Calculated defect formation energy and gap between filled and empty levels in point defects in crystals that contain silicon

Calculations with PBEsol in the unnamed code gave defect formation energy and gap between filled and empty levels for 14 point defects in crystals that contain silicon. The table collects the results.

| crystal | crystal structure | defect | defect formation energy (eV) | gap between filled and empty levels (eV) |
|---|---|---|---|---|
| SiGe5N8 | Pm | Ge vacancy (site 3 of 5), cell of 27 atoms | 9.35 | 0.00 |
| TiSiN2O | Cc | O vacancy, cell of 29 atoms | 5.59 | 1.68 |
| Si5GeN8 | Pm | N vacancy (site 5 of 8), cell of 27 atoms | 4.44 | 0.00 |
| YScSi2O7 | C2/m | Si interstitial, cell of 45 atoms | 4.39 | 1.47 |
| Sc2Ga2SiO8 | C2/m | Ga-on-Sc antisite, cell of 39 atoms | 3.83 | 3.24 |
| Si3GeO8 | C2 | Ge-on-Si antisite (site 1 of 2), cell of 24 atoms | 3.64 | 4.41 |
| Si3N4 | P6_3/m | N vacancy (site 1 of 2), cell of 41 atoms | 3.62 | 0.00 |
| Si2SnO6 | C2 | O vacancy (site 3 of 3), cell of 35 atoms | 3.55 | 3.17 |
| HfSi4C5 | I-4 | Si-on-C antisite (next to 1 Hf and 3 Si), cell of 40 atoms | 2.87 | 0.95 |
| BaSi2 | P4_332 | Si interstitial, cell of 25 atoms | 2.37 | 0.00 |
| SiC4 | R-3m | C-on-Si antisite, cell of 70 atoms | 1.70 | 0.89 |
| Si2Te | – | Si-on-Te antisite, sheet, cell of 24 atoms | 1.23 | 0.00 |
| Si9Sn | R3m | Sn-on-Si antisite (site 9 of 9), cell of 30 atoms | -0.25 | 0.00 |
| Si5SnC6 | P3m1 | Si-on-Sn antisite, cell of 48 atoms | -3.30 | 1.12 |

The defect formation energy is highest for the Ge vacancy in SiGe5N8 (9.35 eV). It is lowest for the Si-on-Sn antisite in Si5SnC6 (-3.30 eV). Across this table, knowing the defect formation energy of a crystal says little about its gap between filled and empty levels. The defect formation energy hardly separates the Ge-on-Si antisite in Si3GeO8 (3.64 eV) from the N vacancy in Si3N4 (3.62 eV). The gap between filled and empty levels does, at 4.41 eV against 0.00 eV.

The energies are for neutral defects. Exchange of atoms is with the pure elements.